**A look at films that contain nitrogen through their band gap, electron affinity and ionisation energy**

Using GPAW and the PBEsol+D3(BJ) method, we computed the band gap, electron affinity and ionisation energy for 6 films that contain nitrogen, and the table gathers them in one place. The atomic positions and cell shapes come from an earlier relaxation with r2SCAN, a different method from the one used for the values themselves.

```
crystal        crystal structure    film  band gap (eV)  electron affinity (eV)  ionisation energy (eV)
AlN(10-10)              P6_3/mmc  14.3 Å           1.90                    2.73                     4.6
Ga2AsN(11-20)               P3m1   7.1 Å           0.64                    4.39                     5.0
AlBN2(11-20)                P3m1   5.7 Å           2.43                    2.71                     5.1
AlGaInN3(100)               P2_1   9.8 Å           1.34                    4.10                     5.4
Ge2SnN4(010)              P2_1/m   8.0 Å           0.25                    5.54                     5.8
NaNO2(010)                  Imm2  13.5 Å           1.88                    4.37                     6.3
```

The largest band gap belongs to AlBN2(11-20) (2.43 eV), while Ge2SnN4(010) has the smallest (0.25 eV). Crystals with a larger band gap tend to have a smaller electron affinity. The tendency does not hold everywhere. Compared with AlGaInN3(100), NaNO2(010) has a larger band gap (1.88 eV against 1.34 eV) but a larger electron affinity (4.37 eV against 4.10 eV).